Worked example with crystals of three elements and their minimum direct gap and mean nearest-neighbour distance

In this example we computed the minimum direct gap and mean nearest-neighbour distance of 14 crystals of three elements. Every calculation used rev-vdW-DF2 and was run in VASP 6.6.1.

\begin{tabular}{lrrr}
\hline
crystal & structure & minimum direct gap (eV) & mean nearest-neighbour distance (Å) \\
\hline
Sc3B5N8 & Pmm2 & 0.5 & 1.5538 \\
Ge3SO6 & Cmcm & 2.8 & 1.7666 \\
GeSn3O4 & P4mm & 1.6 & 2.1921 \\
SnPbO2 & Pmn2\_1 & 1.7 & 2.1998 \\
SrSnO2 & P4mm & 1.3 & 2.2886 \\
Al4Se3S & Cm & 1.5 & 2.4137 \\
AgBiS2 & P3m1 & 1.6 & 2.5577 \\
Mo2Te3S & Cm & 1.0 & 2.5715 \\
Sn8Se7S & Cm & 0.8 & 2.7532 \\
Mg4Te3Se & P4mm & 1.8 & 2.7697 \\
Na2ICl & Amm2 & 3.2 & 2.8279 \\
Sn2TeSe & C2/m & 0.3 & 2.8473 \\
Ge2P2Te5 & P-3m1 & 0.2 & 2.8657 \\
K2ICl & Amm2 & 3.8 & 3.1956 \\
\hline
\end{tabular}

We looked for a trend between the minimum direct gap and the mean nearest-neighbour distance and did not find one in this table.